### A table of density and elastic constant C13 for crystals of space group P3m1

The following table collects density and elastic constant C13 for 17 crystals of space group P3m1. These are calculated values, obtained with PBE using VASP.

| crystal | density (g/cm³) | C13 (GPa) |
|---|---|---|
| TaNbN | 11.65 | 193.57 |
| MgCoO2 | 3.97 | 90.17 |
| Ga2CO | 5.42 | 67.33 |
| ScInPN | 4.28 | 55.23 |
| Al2GaP3 | 2.87 | 39.22 |
| Al2BAs3 | 3.93 | 38.94 |
| ZnCd3SeS3 | 4.71 | 36.83 |
| Cd2SeS | 4.99 | 34.14 |
| SrZnAlSi2 | 3.47 | 32.24 |
| Cd3TeSeS | 5.22 | 29.14 |
| Si3Ge | 3.08 | 28.13 |
| SiGe2 | 4.26 | 26.36 |
| Cd3Te2Se | 5.46 | 25.42 |
| Zn4Te3Se | 5.35 | 24.46 |
| Al2Ga3InSb6 | 4.92 | 22.55 |
| Pb2SbCl | 6.29 | 16.57 |
| K2Sn2SbP | 3.80 | 13.89 |

The elastic constant C13 and the density seem to vary independently of each other in this table. The elastic constant C13 of TaNbN, 193.57 GPa, is the highest in the table, while that of K2Sn2SbP, 13.89 GPa, is the lowest.

Measured volumes are usually slightly smaller than those from PBE, and measured densities correspondingly slightly higher. Not every crystal in this list has necessarily been made, and calculations like these cannot show whether it can be. Some exist only on paper.